# Crystals of space group P3m1 that contain antimony, with calculated elastic constants C12

For 16 crystals of space group P3m1 that contain antimony we calculated the elastic constants C12 with LDA, using VASP, and collected the results in the table below. The column with the mean atomic mass was not calculated. It is simply worked out from the chemical formula.

```
crystal     mean atomic mass (u)  C12 (GPa)
B3SbAsP                    43.35         59
B6Sb5P                     58.72         56
GaBSbP                     58.32         52
Al3SbP2                    44.11         47
AlGaSbP                    62.36         46
Al6SbAs5                   54.86         45
GaBSb2                     81.01         44
Al3SbAsP                   51.43         44
Ga3SbAsP                   72.80         43
Al2SbAs                    62.66         43
Ga3SbAs2                   80.13         43
Al2GaSbAs2                 65.88         42
GaInSbAs                   95.31         41
GaAlSb2                    85.06         37
AlGa2Sb3                   88.62         35
Al2InSb3                   89.01         35
```

The mean atomic mass and the elastic constant C12 mostly move in opposite directions: a higher mean atomic mass usually comes with a lower elastic constant C12. B6Sb5P and Al3SbAsP are an example where the tendency fails: the mean atomic mass of B6Sb5P is higher (58.72 u against 51.43 u), and still its elastic constant C12, 56 GPa, is higher than the 44 GPa found for Al3SbAsP.